### Comparing maximum zone-centre phonon frequency without LO shift, band gap and minimum optical phonon frequency across crystals of space group R-3m

The table below lists the maximum zone-centre phonon frequency without LO shift, band gap and minimum optical phonon frequency of 10 crystals of space group R-3m, and every value in it was calculated with optB88-vdW in SIESTA 5.4.2.

| crystal | max. phonon at Γ, no LO shift (cm⁻¹) | band gap (eV) | min. optical phonon at Γ (cm⁻¹) |
|---|---|---|---|
| SrCaF4 | 338.69 | 6.86 | 115.6 |
| SrPbF4 | 308.75 | 4.58 | 63.4 |
| BaI2 | 113.69 | 3.70 | 26.6 |
| CaCN2 | 2011.80 | 3.59 | 256.2 |
| HfIN | 598.04 | 0.85 | 61.6 |
| GeBi2Te4 | 151.08 | 0.64 | 31.9 |
| ZnGeN2 | 611.04 | 0.49 | 125.8 |
| Ge2SeS | 192.96 | 0.22 | -110.7 |
| GaInN2 | 526.55 | 0.15 | 95.2 |
| Ba2N | 315.82 | 0.00 | 65.7 |

If we sort the table by band gap, SrCaF4 comes out on top with 6.86 eV, and Ba2N sits at the bottom with 0.00 eV. The band gap and the maximum zone-centre phonon frequency without LO shift do not seem to follow each other in any clear way for the crystals listed.

Before moving on, check the sign of every phonon frequency in the table. A negative entry is the usual way of writing an imaginary frequency, and such a frequency means the structure is not stable in this form.